Table of volumes per atom for crystals of space group Pnnm

The table lists the volumes per atom of 10 crystals of space group Pnnm, as calculated with PET-MAD-S 1.6 in UPET 0.3.1. The mean atomic mass is derived from the chemical formula rather than from the calculations.

```json
[
  {"crystal": "AlHO2", "volume per atom (Å³)": 6.896, "mean atomic mass (u)": 15.00},
  {"crystal": "SiN", "volume per atom (Å³)": 12.461, "mean atomic mass (u)": 21.05},
  {"crystal": "ZnCl2", "volume per atom (Å³)": 20.913, "mean atomic mass (u)": 45.43},
  {"crystal": "OsP2", "volume per atom (Å³)": 14.705, "mean atomic mass (u)": 84.06},
  {"crystal": "NiSb2", "volume per atom (Å³)": 21.189, "mean atomic mass (u)": 100.74},
  {"crystal": "CoSb2", "volume per atom (Å³)": 20.209, "mean atomic mass (u)": 100.82},
  {"crystal": "Ag3Pd", "volume per atom (Å³)": 16.731, "mean atomic mass (u)": 107.51},
  {"crystal": "OsAs2", "volume per atom (Å³)": 17.228, "mean atomic mass (u)": 113.36},
  {"crystal": "RuSb2", "volume per atom (Å³)": 21.558, "mean atomic mass (u)": 114.86},
  {"crystal": "OsSb2", "volume per atom (Å³)": 21.831, "mean atomic mass (u)": 144.58}
]
```

Where the volume per atom is larger, the mean atomic mass is usually higher too. Not all crystals follow this pattern. For ZnCl2, the volume per atom is 20.913 Å³ and thus larger than the 16.731 Å³ of Ag3Pd, while the mean atomic mass of ZnCl2 (45.43 u) is lower than that of Ag3Pd (107.51 u). A similar volume per atom, 20.913 Å³ for ZnCl2 and 21.189 Å³ for NiSb2, is accompanied by a clearly different mean atomic mass: 45.43 u and 100.74 u respectively.